**Net spin moment per atom and degree of spin polarisation near the Fermi level across crystals that contain cobalt**

Tabulated are calculated net spin moment per atom and degree of spin polarisation near the Fermi level (r2SCAN, VASP) for 10 crystals that contain cobalt. The calculations use structures previously relaxed with PBE. Unlike the other columns, the mean atomic mass is fixed by the formula alone.

| crystal | structure | net moment per atom (μB) | degree of spin polarisation (%) | mean atomic mass (u) |
|---|---|---|---|---|
| CoNiSi2 | Pmm2 | 0.11 | 30.20 | 43.4 |
| AlCo3 | Cu3Au type | 1.12 | 38.61 | 50.9 |
| Fe3Co2Ni | Cmmm | 2.24 | 67.50 | 57.3 |
| FeCo3 | P-3m1 | 2.01 | 72.10 | 58.2 |
| CoRu3Si4 | Pm | 0.12 | 25.38 | 59.3 |
| FeCo2Pd | P4mm | 1.74 | 65.72 | 70.0 |
| HfCoNiSi2 | I-4m2 | 0.24 | 2.62 | 70.5 |
| CoAg | WC type | 0.91 | 46.89 | 83.4 |
| CoCu2Pt | Cmmm | 0.55 | 55.45 | 95.3 |
| CoW7 | Im-3m | 0.29 | 22.37 | 168.2 |

The degree of spin polarisation near the Fermi level ranges from 2.62 % for HfCoNiSi2 to 72.10 % for FeCo3. Crystals with a higher degree of spin polarisation near the Fermi level mostly have a larger net spin moment per atom as well. An exception is CoNiSi2: its degree of spin polarisation near the Fermi level is higher than that of HfCoNiSi2 (30.20 % against 2.62 %), yet its net spin moment per atom is smaller (0.11 μB against 0.24 μB). Averaged over the 3 crystals that contain iron, the degree of spin polarisation near the Fermi level is 68.44 %. The remaining crystals average 31.65 %.